**How crystals that contain arsenic compare in mean nearest-neighbour distance and minimum optical phonon frequency**

What follows are the calculated mean nearest-neighbour distance and minimum optical phonon frequency of 7 crystals that contain arsenic. The method was PBEsol, and the program was VASP.

| crystal | mean nearest-neighbour distance (Å) | min. optical phonon at Γ (cm⁻¹) |
|---|---|---|
| SrMg2As2 (P-3m1) | 2.77 | 106.3 |
| TaNb3As2P2 (Pmm2) | 2.55 | 77.1 |
| Ga5As3P2 (Cm) | 2.39 | 70.0 |
| BaCa2As2 (Cmc2_1) | 3.00 | 56.0 |
| BaCd2AsP (P4mm) | 2.75 | 49.0 |
| Al2InAs3 (P3m1) | 2.48 | 46.5 |
| CaCdAsBr (P-6m2) | 2.76 | 17.0 |

Knowing the mean nearest-neighbour distance of a crystal here says little about its minimum optical phonon frequency. SrMg2As2 and BaCd2AsP have nearly the same mean nearest-neighbour distance, 2.77 Å and 2.75 Å. Their minimum optical phonon frequency differs clearly, 106.3 cm⁻¹ against 49.0 cm⁻¹. Of all the crystals here, BaCa2As2 has the largest mean nearest-neighbour distance, at 3.00 Å. Ga5As3P2 has the smallest, at 2.39 Å. Computing a crystal's properties does not show that it can be made. Several of these crystals exist only on paper.